Table of lattice parameter b, lattice parameter a and Fermi velocity, calculated with rev-vdW-DF2 in CP2K, covering 7 crystals of space group Cmmm.

| crystal | b (Å) | a (Å) | mean Fermi velocity (×10⁵ m/s) |
|---|---|---|---|
| TaW3 | 4.532 | 3.1940 | 7.4 |
| TiTa | 4.626 | 3.2534 | 3.5 |
| TaW | 4.591 | 3.2237 | 6.4 |
| WMo | 4.478 | 3.1606 | 7.7 |
| TaMo | 4.658 | 3.2201 | 6.9 |
| TaMo3 | 4.544 | 3.1886 | 7.1 |
| AlMo | 4.361 | 3.2853 | 6.1 |

WMo has the highest Fermi velocity, at 7.7 ×10⁵ m/s. TiTa has the lowest, at 3.5 ×10⁵ m/s. In crystals whose lattice parameter a is larger, the Fermi velocity is mostly lower. Compare TaW3 with TaMo3: TaW3 has the larger lattice parameter a (3.1940 Å against 3.1886 Å) but the higher Fermi velocity (7.4 ×10⁵ m/s against 7.1 ×10⁵ m/s). For the 3 entries that contain tungsten, the mean Fermi velocity comes to 7.2 ×10⁵ m/s, against 5.9 ×10⁵ m/s for the others.